### Crystals that contain phosphorus, longitudinal speed of sound, mean nearest-neighbour distance, bulk modulus and maximum zone-centre phonon frequency without LO shift

The data set covers 11 crystals that contain phosphorus. For each of them the table gives the longitudinal speed of sound, mean nearest-neighbour distance, bulk modulus and maximum zone-centre phonon frequency without LO shift, calculated with PET-OMat-S in UPET.

\begin{tabular}{lrrrr}
\hline
crystal & longitudinal speed of sound (km/s) & mean nearest-neighbour distance (Å) & bulk modulus (GPa) & max. phonon at Γ, no LO shift (cm⁻¹) \\
\hline
Ti2PN (P4/mmm) & 8.153 & 2.3314 & 181.75 & 500.72 \\
Al2GaP2N (Imm2) & 7.389 & 2.1840 & 99.75 & 513.11 \\
MnNiB2P2 (Pm) & 7.239 & 2.0123 & 153.28 & 697.03 \\
Al7As3P4 (R3m) & 6.759 & 2.4048 & 74.89 & 452.09 \\
Al6As4PN (Pmm2) & 6.194 & 2.2612 & 76.82 & 630.22 \\
TiAlGa2P4 (Pm) & 5.783 & 2.3950 & 72.67 & 417.98 \\
TaNb4P5 (C2/m) & 5.659 & 2.5151 & 160.89 & 402.68 \\
AlIn4P2N3 (R3m) & 4.961 & 2.2130 & 87.56 & 689.94 \\
AlIn7P8 (P-42m) & 4.907 & 2.5194 & 61.27 & 394.74 \\
In3As2P (P3m1) & 4.162 & 2.6292 & 51.25 & 290.67 \\
In4BiSb2P (Pmm2) & 3.364 & 2.7939 & 38.57 & 250.06 \\
\hline
\end{tabular}

As a rule, the maximum zone-centre phonon frequency without LO shift is lower where the mean nearest-neighbour distance is larger, though not in every case. Against this tendency, the maximum zone-centre phonon frequency without LO shift of Al7As3P4 (452.09 cm⁻¹) is higher than that of TiAlGa2P4 (417.98 cm⁻¹), although Al7As3P4 has a larger mean nearest-neighbour distance (2.4048 Å against 2.3950 Å). The maximum zone-centre phonon frequency without LO shift ranges from 250.06 cm⁻¹ for In4BiSb2P up to 697.03 cm⁻¹ for MnNiB2P2.